### Surface energy and mean nearest-neighbour distance of films with (110) faces

The surface energy and mean nearest-neighbour distance of 10 films with (110) faces are listed in the table below. All values were calculated at the MACE-MPA-0 level with MACE.

| crystal | crystal structure | film | surface energy (J/m²) | mean nearest-neighbour distance (Å) |
|---|---|---|---|---|
| LiInSe2(110) | I-42d | 4.2 Å | 0.3 | 2.5905 |
| Li(110) | fcc | 6.1 Å | 0.5 | 2.9018 |
| LaNO4(110) | I4_1/amd | 10.0 Å | 0.6 | 1.5666 |
| MgScGa(110) | half-Heusler | 6.8 Å | 1.0 | 2.7661 |
| Sr2SnO4(110) | Cmce | 13.0 Å | 1.1 | 2.1644 |
| Fe2PdPt(110) | Pmmm | 4.3 Å | 1.6 | 2.5841 |
| Ni3Pd(110) | Pmmm | 6.2 Å | 1.7 | 2.4710 |
| Nb2CrFe(110) | P4/mmm | 6.5 Å | 2.1 | 2.6087 |
| NbAlRu2(110) | P4/mmm | 8.8 Å | 2.1 | 2.6387 |
| FeNi(110) | P4/mmm | 5.2 Å | 2.4 | 2.4850 |

Among the crystals considered, FeNi(110) has the highest surface energy, at 2.4 J/m², while the lowest surface energy, 0.3 J/m², is obtained for LiInSe2(110). No clear relation between the surface energy and the mean nearest-neighbour distance is apparent in this table. A mean surface energy of 2.0 J/m² is obtained for the 3 crystals that contain iron, and one of 1.0 J/m² for the remaining crystals.